**Computed shear modulus, elastic constant C12 and mean nearest-neighbour distance, crystals that contain gallium**

For 12 crystals that contain gallium, the shear modulus, elastic constant C12 and mean nearest-neighbour distance below were calculated with r2SCAN+D3(BJ) in VASP 6.6.1. Calculations of this kind do not establish that all these crystals can be made, and some are known only on paper.

```json
[
  {"crystal": "Ga3AlN4 (P-43m)", "shear modulus (GPa)": 115.5, "C12 (GPa)": 165.46, "mean nearest-neighbour distance (Å)": 1.909},
  {"crystal": "GaN (wurtzite)", "shear modulus (GPa)": 115.3, "C12 (GPa)": 136.91, "mean nearest-neighbour distance (Å)": 1.944},
  {"crystal": "Al3GaSb2P2 (P-4m2)", "shear modulus (GPa)": 40.8, "C12 (GPa)": 29.53, "mean nearest-neighbour distance (Å)": 2.480},
  {"crystal": "GaSb (wurtzite)", "shear modulus (GPa)": 34.0, "C12 (GPa)": 39.77, "mean nearest-neighbour distance (Å)": 2.638},
  {"crystal": "GaSb (zinc blende)", "shear modulus (GPa)": 32.3, "C12 (GPa)": 38.92, "mean nearest-neighbour distance (Å)": 2.641},
  {"crystal": "AlGaInSb3 (P3m1)", "shear modulus (GPa)": 26.8, "C12 (GPa)": 35.51, "mean nearest-neighbour distance (Å)": 2.677},
  {"crystal": "GaInSb2 (P3m1)", "shear modulus (GPa)": 25.8, "C12 (GPa)": 34.43, "mean nearest-neighbour distance (Å)": 2.696},
  {"crystal": "GaInS2 (R3m)", "shear modulus (GPa)": 23.4, "C12 (GPa)": 29.53, "mean nearest-neighbour distance (Å)": 2.428},
  {"crystal": "Ga4TeSeS2 (P3m1)", "shear modulus (GPa)": 20.1, "C12 (GPa)": 27.70, "mean nearest-neighbour distance (Å)": 2.428},
  {"crystal": "Ga2TeSe (P6_3mc)", "shear modulus (GPa)": 19.3, "C12 (GPa)": 22.38, "mean nearest-neighbour distance (Å)": 2.495},
  {"crystal": "GaInSe2 (P-6m2)", "shear modulus (GPa)": 18.4, "C12 (GPa)": 24.80, "mean nearest-neighbour distance (Å)": 2.539},
  {"crystal": "Ga2TeSe (R3m)", "shear modulus (GPa)": 16.5, "C12 (GPa)": 21.81, "mean nearest-neighbour distance (Å)": 2.496}
]
```

Crystals with a higher elastic constant C12 mostly have a higher shear modulus. The tendency does not hold for AlGaInSb3 against Al3GaSb2P2. With an elastic constant C12 of 35.51 GPa against 29.53 GPa, AlGaInSb3 still has a shear modulus of 26.8 GPa, which is lower than the 40.8 GPa of Al3GaSb2P2. The elastic constant C12 ranges from 21.81 GPa for Ga2TeSe (R3m) to 165.46 GPa for Ga3AlN4.